### Results for films with (001) faces that contain germanium: electron affinity, surface energy relative to the bulk and H2 and minimum direct gap

The table below lists electron affinity, surface energy relative to the bulk and H2 and minimum direct gap for 6 films with (001) faces that contain germanium, all calculated with PBEsol in GPAW.

```
crystal      crystal structure              film  electron affinity (eV)  surface energy against bulk and H2 (J/m²)  minimum direct gap (eV)
SiGe(001)                 C2/c   8.3 Å, H-capped                    3.60                                       0.53                     1.35
GeSn(001)                 Pmma   6.2 Å, H-capped                    4.25                                       0.76                     0.67
SiGe2(001)                C2/c   6.5 Å, H-capped                    3.58                                       0.24                     1.10
Ge(001)                diamond   5.8 Å, H-capped                    3.26                                       0.60                     1.84
SiGeSn(001)               C2/m  16.0 Å, H-capped                    3.99                                       0.57                     0.63
Ge3Sn(001)                C2/m  14.3 Å, H-capped                    4.20                                       0.61                     0.22
```

Of all the crystals listed, Ge(001) has the largest minimum direct gap (1.84 eV) and Ge3Sn(001) the smallest (0.22 eV). In most cases a larger minimum direct gap goes along with a smaller electron affinity. SiGe(001) and SiGe2(001) are a case where it does not hold. SiGe(001) has 1.35 eV for minimum direct gap and SiGe2(001) has 1.10 eV, yet the electron affinity of SiGe(001) is larger, at 3.60 eV against 3.58 eV. For minimum direct gap, the mean is 0.51 eV across the 3 crystals that contain tin and 1.43 eV across the others.